The surface energy and maximum atomic spin moment below were calculated for 8 films that contain titanium with PBE, using SIESTA.

```
crystal          crystal structure    film  surface energy (J/m²)  max. spin moment of an atom (μB)
TiFe2O5(001)                  Cmcm   5.1 Å                   0.72                             3.011
TiAlO3(11-20)                  R-3   9.9 Å                   1.49                             1.119
TiVO4(100)                    Cmmm   9.8 Å                   0.66                             0.988
TiIn(11-20)                WC type   4.6 Å                   1.03                             0.934
TiAl2CoPt2(010)               Amm2   5.8 Å                   1.93                             0.883
TiCo(110)                CsCl type  10.5 Å                   1.97                             0.801
ZrTi3VN5(110)                 I4mm   4.3 Å                   1.29                             0.699
TiTaCoRu(110)                 P4mm   4.4 Å                   2.21                             0.001
```

By and large, the crystals with the larger maximum atomic spin moment are those with the lower surface energy. Compare TiAlO3(11-20) with TiIn(11-20). With 1.119 μB, TiAlO3(11-20) has the larger maximum atomic spin moment (against 0.934 μB), yet its surface energy of 1.49 J/m² is higher than the 1.03 J/m² of TiIn(11-20). Averaged over the 3 crystals that contain oxygen, the maximum atomic spin moment is 1.706 μB. Over the remaining crystals it is 0.664 μB. The maximum atomic spin moment is largest for TiFe2O5(001), at 3.011 μB, and smallest for TiTaCoRu(110), at 0.001 μB.